### Computed mean nearest-neighbour distance and density of selected crystals that contain niobium

This table holds calculated mean nearest-neighbour distance and density for 12 crystals that contain niobium. The calculations used r2SCAN as implemented in VASP 6.6.1. The mean atomic mass requires no calculation beyond the formula.

| crystal | mean atomic mass (u) | mean nearest-neighbour distance (Å) | density (g/cm³) |
|---|---|---|---|
| TaNbSb2 (Cm) | 129 | 2.7908 | 10.13 |
| TiTaNb4N6 (P3m1) | 57 | 2.2204 | 8.74 |
| Nb5Ge2SnC2 (R3m) | 75 | 2.3017 | 6.93 |
| Nb3Pb (Cu3Au type) | 121 | 3.0032 | 10.53 |
| TiNb7N8 (Cmmm) | 51 | 2.1644 | 7.94 |
| NaSrHfNbO6 (F-43m) | 48 | 2.1603 | 6.06 |
| TaNbAsP (Imm2) | 95 | 2.5552 | 9.46 |
| CaNbFePbO6 (F-43m) | 49 | 2.1411 | 6.56 |
| HfTa2NbSi4 (Pmm2) | 93 | 2.6423 | 9.49 |
| KNa2TaNb2O9 (Pm) | 40 | 2.0436 | 5.25 |
| BaNaTiNbO6 (F-43m) | 40 | 2.1453 | 5.26 |
| Ba3Nb2SnO9 (P-3m1) | 57 | 2.2202 | 6.82 |

In most cases, the mean atomic mass is higher where the mean nearest-neighbour distance is larger. Nb3Pb runs against this: its mean nearest-neighbour distance is larger than that of TaNbSb2 (3.0032 Å against 2.7908 Å), yet its mean atomic mass is lower (121 u against 129 u).